We begin with a table of 15 crystals with the rock-salt structure. It shows the Young's modulus and elastic constant C11 of each crystal, calculated in Quantum ESPRESSO with AM05.

\begin{tabular}{lrr}
\hline
crystal & Young's modulus (GPa) & C11 (GPa) \\
\hline
SnTe & 74.3 & 131.25 \\
SnSe & 80.4 & 141.65 \\
ScSb & 94.7 & 169.54 \\
ScSe & 111.0 & 221.12 \\
CdO & 125.3 & 202.69 \\
ScAs & 140.5 & 213.20 \\
SrO & 142.5 & 172.65 \\
ScS & 148.0 & 267.21 \\
InN & 256.2 & 278.82 \\
TaN & 354.3 & 793.17 \\
ScN & 393.5 & 420.25 \\
ZrN & 399.1 & 585.78 \\
HfN & 424.5 & 650.28 \\
VC & 562.0 & 716.78 \\
TaC & 572.6 & 791.51 \\
\hline
\end{tabular}

In most cases, a crystal whose Young's modulus is higher also has an elastic constant C11 that is higher. Not every crystal fits this picture. For SrO the Young's modulus is 142.5 GPa, which is higher than the 111.0 GPa of ScSe, but for ScSe the elastic constant C11 is 221.12 GPa, and that of SrO, 172.65 GPa, is lower.

It is useful to divide the table into two groups. For the 5 crystals that contain nitrogen, the mean elastic constant C11 is 545.66 GPa. For the other crystals it is 302.76 GPa. Among these crystals, the elastic constant C11 is highest for TaN and lowest for SnTe, with values of 793.17 GPa and 131.25 GPa respectively.